### Crystals of space group R-3m that contain carbon: density of states near the Fermi level and Fermi velocity

Below are 11 crystals of space group R-3m that contain carbon with their density of states near the Fermi level and Fermi velocity. The values come from LDA calculations in VASP. The geometries used here come from relaxations with r2SCAN. The mean atomic mass needs no calculation beyond the formula itself.

```
crystal  mean atomic mass (u)  DOS within 0.2 eV of the Fermi level (states/eV per atom)  mean Fermi velocity (×10⁵ m/s)
Ta2SiC                  100.5                                                      0.655                             5.2
ZrHfC2                   73.4                                                      0.151                             5.7
Y2C                      63.3                                                      0.954                             2.1
Mo2SiC                   58.0                                                      0.768                             3.9
Nb2SiC                   56.5                                                      0.651                             4.4
Zr2CN                    52.1                                                      0.261                             8.0
TiMoC2                   42.0                                                      0.342                             5.2
TiNbC2                   41.2                                                      0.321                             6.0
V2SiC                    35.5                                                      1.020                             2.8
LiMoC2                   31.7                                                      0.363                             4.4
Ti2CN                    30.4                                                      0.339                             5.9
```

The highest Fermi velocity belongs to Zr2CN (8.0 ×10⁵ m/s) and the lowest to Y2C (2.1 ×10⁵ m/s). There is a general tendency for the Fermi velocity to decrease as the density of states near the Fermi level increases. The tendency does not hold for Ta2SiC and LiMoC2. Although Ta2SiC has the higher density of states near the Fermi level of the two (0.655 states/eV per atom, 0.363 states/eV per atom), its Fermi velocity of 5.2 ×10⁵ m/s is higher than the 4.4 ×10⁵ m/s of LiMoC2. In the series V2SiC 2.8 ×10⁵ m/s, Nb2SiC 4.4 ×10⁵ m/s, Ta2SiC 5.2 ×10⁵ m/s, only one element changes, going down a group, and the Fermi velocity rises at each step.